# Table of density, band gap and volume per atom, crystals that contain hydrogen

Listed here are 10 crystals that contain hydrogen together with their density, band gap and volume per atom, each calculated with r2SCAN in VASP.

```
crystal    structure  density (g/cm³)  band gap (eV)  volume per atom (Å³)
NaH           I4/mmm             1.45            4.4                  13.8
ZrH         P4_2/mmc             5.84            0.0                  13.1
Na3HSe         Pm-3m             2.74            3.6                  18.1
Ti4H3          P-42m             4.15            0.0                  11.1
B3H5          Cmc2_1             0.81            4.2                   9.6
SrH2O2          Pnma             3.49            4.8                  11.6
SnH2     cubic Laves             5.62            0.0                  11.9
Y2GeH2         P-3m1             4.73            0.0                  17.7
KB3H8           Cmcm             1.14            6.2                   9.7
NbH2        fluorite             6.71            0.0                   7.8
```

The density and the band gap tend to move in opposite directions: where the density is higher, the band gap is mostly smaller. The tendency does not hold for SrH2O2 and B3H5. Although the density of SrH2O2 is higher (3.49 g/cm³, compared with 0.81 g/cm³), its band gap of 4.8 eV is larger than the 4.2 eV of B3H5.